The following table gives the calculated longitudinal speed of sound and elastic constant C12 of 10 crystals that contain oxygen. The calculations were carried out with rigid-ion Morse in LAMMPS. The calculations do not establish that every one of these crystals can be made, and a number of them exist only on paper.

| crystal | longitudinal speed of sound (km/s) | C12 (GPa) |
|---|---|---|
| MgSiO3 (R3c) | 9.4 | 174.92 |
| Sc2O3 (R-3c) | 9.3 | 149.80 |
| MgTiO3 (R-3) | 8.5 | 127.84 |
| MgTi2NiO6 (R3) | 8.0 | 131.07 |
| MgZnSiGeO6 (R3) | 7.8 | 160.49 |
| Sr2CaTi2O7 (I4mm) | 7.2 | 95.31 |
| SiGeSn2O8 (P-4m2) | 6.7 | 64.03 |
| Li8SnO6 (P6_3cm) | 6.6 | 100.70 |
| MgZn2O3 (P3m1) | 6.3 | 114.50 |
| CaZnO2 (P3m1) | 5.2 | 71.58 |

At one end of the range lies MgSiO3, with a longitudinal speed of sound of 9.4 km/s, and at the other end lies CaZnO2, with a longitudinal speed of sound of 5.2 km/s. The elastic constant C12 and the longitudinal speed of sound are broadly related in the same sense, a higher elastic constant C12 usually going with a higher longitudinal speed of sound. The tendency does not hold for MgZnSiGeO6 and MgTiO3. Here MgZnSiGeO6 has the higher elastic constant C12 (160.49 GPa, against 127.84 GPa for MgTiO3), but its longitudinal speed of sound, 7.8 km/s, is lower than the 8.5 km/s found for MgTiO3. A further exception is provided by MgZn2O3 and Sr2CaTi2O7. The higher elastic constant C12 is found for MgZn2O3 (114.50 GPa against 95.31 GPa), yet its longitudinal speed of sound of 6.3 km/s is lower than the 7.2 km/s obtained for Sr2CaTi2O7. When the 3 crystals that contain zinc are taken separately, their longitudinal speeds of sound average 6.4 km/s. The other crystals average 8.0 km/s.